### Calculated entropy at 298 K, Grüneisen parameter and Young's modulus of crystals of space group P6_3/mmc

The values below are entropy at 298 K, Grüneisen parameter and Young's modulus of 17 crystals of space group P6_3/mmc, computed with PBEsol as implemented in VASP.

```
crystal	entropy at 298 K (J/(K·mol of atoms))	Grüneisen parameter at 300 K	Young's modulus (GPa)
CaSe	36.2	1.03	31.21
KO	31.6	1.22	41.63
BaLiBi	43.5	1.02	54.90
BaAuAs	46.6	1.63	84.62
SrAgP	37.6	1.50	98.87
NaNbSe2	30.9	1.33	106.17
Li2CuP	23.1	1.13	118.14
SrCuP	33.0	1.48	121.72
CuScO2	22.6	0.40	125.64
GaAgO2	22.5	1.31	133.78
Si	19.9	0.33	149.20
CoAgO2	18.5	1.31	156.75
AlAgO2	18.0	1.30	171.15
ScOs2	35.7	2.01	188.91
Nb2SiAs	27.4	1.47	216.77
TiN	14.6	1.25	267.77
OsB2	14.7	1.35	489.19
```

Crystals with a higher Young's modulus mostly have a lower entropy at 298 K, though not without exception. Compare ScOs2 and Li2CuP: the Young's modulus is 188.91 GPa for ScOs2 and 118.14 GPa for Li2CuP, yet the entropy at 298 K of ScOs2, 35.7 J/(K·mol of atoms), is higher than that of Li2CuP, 23.1 J/(K·mol of atoms).

A further exception is Nb2SiAs, which has a higher Young's modulus than Si (216.77 GPa against 149.20 GPa) but a higher entropy at 298 K (27.4 J/(K·mol of atoms) against 19.9 J/(K·mol of atoms)). The highest Young's modulus in the table belongs to OsB2 (489.19 GPa), the lowest to CaSe (31.21 GPa).